### Calculated lattice parameter b, formation energy and lattice parameter a for crystals of space group Pnnm

This table covers 15 crystals of space group Pnnm. Its columns give the lattice parameter b, formation energy and lattice parameter a. The numbers come from PBE calculations run in SIESTA.

```
crystal   b (Å)  formation energy (eV/atom)   a (Å)
AgAs2    7.8153                       0.179  3.8660
OsSb2    6.8088                       0.109  6.0618
CoCuGe2  6.5809                       0.022  4.9687
CoNiSn2  6.9170                      -0.041  5.1508
NiCuGe2  6.5082                      -0.045  4.9900
CuIrGe2  6.6698                      -0.089  5.1429
RuMoN2   5.6371                      -0.091  4.9364
OsAs2    6.2997                      -0.104  5.5216
RuSb2    6.7974                      -0.146  6.0735
FeAs2    6.0179                      -0.152  5.3388
CuPtGe2  6.4864                      -0.168  5.2533
OsP2     5.9445                      -0.512  5.1387
FeP2     5.6522                      -0.520  4.9726
TaMoN2   5.7844                      -0.904  4.9697
ZrMoN2   5.8153                      -1.094  5.1273
```

Let us start with the formation energy. AgAs2 has the highest formation energy in the table, at 0.179 eV/atom. ZrMoN2 has the lowest, at -1.094 eV/atom. A pattern appears when we sort by lattice parameter b. As the lattice parameter b becomes larger, the formation energy mostly becomes higher. Some crystals may break the pattern. Here is one exception. The lattice parameter b of CuPtGe2 is 6.4864 Å, and that of RuMoN2 is 5.6371 Å. So CuPtGe2 has the larger lattice parameter b. But the formation energy of CuPtGe2 is lower: -0.168 eV/atom, compared with -0.091 eV/atom for RuMoN2.